Results for crystals of two elements: volume per atom and minimum direct gap

Listed below are 10 crystals of two elements together with their volume per atom and minimum direct gap, as calculated with r2SCAN using the unnamed plane-wave code.

| crystal | structure | volume per atom (Å³) | minimum direct gap (eV) |
|---|---|---|---|
| BaSe3 | Cmcm | 34.3 | 0.450 |
| Rb2P3 | Fmmm | 32.2 | 0.992 |
| SiSn | zinc blende | 27.2 | 1.009 |
| In2S3 | R-3 | 23.1 | 1.150 |
| SiGe7 | Pmm2 | 22.4 | 0.762 |
| MgCl2 | Pnnm | 21.7 | 5.720 |
| TeO2 | P2_12_12_1 | 15.8 | 3.672 |
| Li3P | P6_3/mmc | 14.6 | 2.562 |
| In2O3 | Pbca | 12.5 | 1.703 |
| Ta2O5 | Pmm2 | 12.4 | 3.185 |

A crystal with a larger minimum direct gap usually has a smaller volume per atom, with some exceptions. MgCl2 and In2O3 run against this tendency. MgCl2 has the larger minimum direct gap of the two (5.720 eV and 1.703 eV), while its volume per atom is larger (21.7 Å³ and 12.5 Å³). The mean volume per atom is 13.6 Å³ among the 3 crystals that contain oxygen and 25.1 Å³ among the others.